### A table of lattice parameter a and density of states near the Fermi level for crystals of space group Pmm2 that contain phosphorus

The values in the table below are the lattice parameter a and density of states near the Fermi level of 10 crystals of space group Pmm2 that contain phosphorus, calculated with PBE using VASP.

```
crystal       a (Å)  DOS within 0.2 eV of the Fermi level (states/eV per atom)
ZnPbSbP        4.34                                                      0.177
InSbAsP        4.11                                                      0.195
KYPt2P2        4.08                                                      0.392
Sc2Ga2SbAsP2   4.04                                                      0.137
AlBSbP         3.49                                                      0.302
TaNbP2         3.32                                                      0.188
GaBSbP         3.31                                                      0.380
InBBiP         3.29                                                      0.482
InBSbP         3.26                                                      0.471
VRe3P4         3.24                                                      0.407
```

The highest density of states near the Fermi level belongs to InBBiP and the lowest density of states near the Fermi level belongs to Sc2Ga2SbAsP2, with values of 0.482 states/eV per atom and 0.137 states/eV per atom. The lattice parameter a and the density of states near the Fermi level broadly run against each other here, so that a larger lattice parameter a usually comes with a lower density of states near the Fermi level. KYPt2P2 and TaNbP2 go against the trend. With a lattice parameter a of 4.08 Å, KYPt2P2 lies above TaNbP2 at 3.32 Å, while its density of states near the Fermi level is higher, at 0.392 states/eV per atom against 0.188 states/eV per atom. With each step down the group for the one element that changes, the density of states near the Fermi level increases, as the series AlBSbP 0.302 states/eV per atom, GaBSbP 0.380 states/eV per atom, InBSbP 0.471 states/eV per atom shows.